### Calculated density and volume per atom of crystals of space group P6_3/mmc that contain tellurium

For 6 crystals of space group P6_3/mmc that contain tellurium, the density and volume per atom were calculated with PBEsol in SIESTA. The values are collected in the following table. The mean atomic mass in the table is not a calculated result but follows directly from the chemical formula.

| crystal | mean atomic mass (u) | density (g/cm³) | volume per atom (Å³) |
|---|---|---|---|
| AsTe | 101.3 | 5.283 | 31.83 |
| PbTe | 167.4 | 6.599 | 42.12 |
| CaTaTe3 | 120.8 | 6.799 | 29.49 |
| SrTaTe3 | 130.3 | 7.118 | 30.39 |
| Zr2TeC | 80.5 | 7.518 | 17.78 |
| TaPbTe3 | 154.2 | 8.701 | 29.43 |

The table shows a tendency for the volume per atom to be smaller in crystals whose density is higher. The trend does not hold for PbTe and AsTe. Although the density of PbTe is higher, at 6.599 g/cm³ compared with 5.283 g/cm³, its volume per atom is larger: 42.12 Å³ against 31.83 Å³. PbTe is denser than AsTe even though each of its atoms occupies more volume. The reason is the higher mean atomic mass of PbTe, 167.4 u, against 101.3 u for AsTe. The density ranges from 5.283 g/cm³ for AsTe to 8.701 g/cm³ for TaPbTe3.